### Calculated minimum direct gaps for crystals that contain gallium

This table holds calculated minimum direct gaps for 17 crystals that contain gallium. The method is G0W0@HSE06, and the program is VASP 6.6.1. The geometries come from an earlier relaxation with r2SCAN, not from the method used for the values. Mean atomic mass comes straight from the formula, not from the calculations.

| crystal | structure | mean atomic mass (u) | minimum direct gap (eV) |
|---|---|---|---|
| GaAgHg2Se3S | Cm | 105.97 | 0.7 |
| Ga3In2As5 | Imm2 | 81.34 | 1.0 |
| AlGa2In2As5 | R3m | 77.07 | 1.1 |
| Ga3InAs4 | P-43m | 77.96 | 1.2 |
| Ga3SbAsP | Cm | 72.80 | 1.5 |
| GaInN2 | R-3m | 53.14 | 1.7 |
| AlGa3As3P | Pmm2 | 61.49 | 2.2 |
| Ga3InP4 | P-43m | 55.99 | 2.3 |
| AlGa2As2P | Imm2 | 57.87 | 2.5 |
| MgGa2Se4 | I-42m | 68.52 | 2.8 |
| YGaN2 | R-3m | 46.66 | 3.1 |
| ZnGa2GeN4 | I-42m | 41.69 | 3.4 |
| HfZnGa2N4 | I-42m | 54.92 | 4.2 |
| Sc2AlGaN4 | I-4 | 30.33 | 4.4 |
| LiGaSeS | I2_12_12_1 | 46.92 | 4.5 |
| ZnGa2SiN4 | I-42m | 36.12 | 4.5 |
| GaAlN2 | R-3m | 31.18 | 4.7 |

Crystals with a larger minimum direct gap mostly have a lower mean atomic mass. GaInN2 and MgGa2Se4 are one counterexample. The minimum direct gap of MgGa2Se4 (2.8 eV) is larger than that of GaInN2 (1.7 eV), but the mean atomic mass of MgGa2Se4 (68.52 u) is higher than that of GaInN2 (53.14 u). HfZnGa2N4 and YGaN2 also break the tendency. HfZnGa2N4 has the larger minimum direct gap of the two, 4.2 eV against 3.1 eV, while its mean atomic mass of 54.92 u is higher than the 46.66 u of YGaN2. If we group by whether the crystals contain indium, the 5 that do average 1.5 eV in minimum direct gap, and the others 3.2 eV.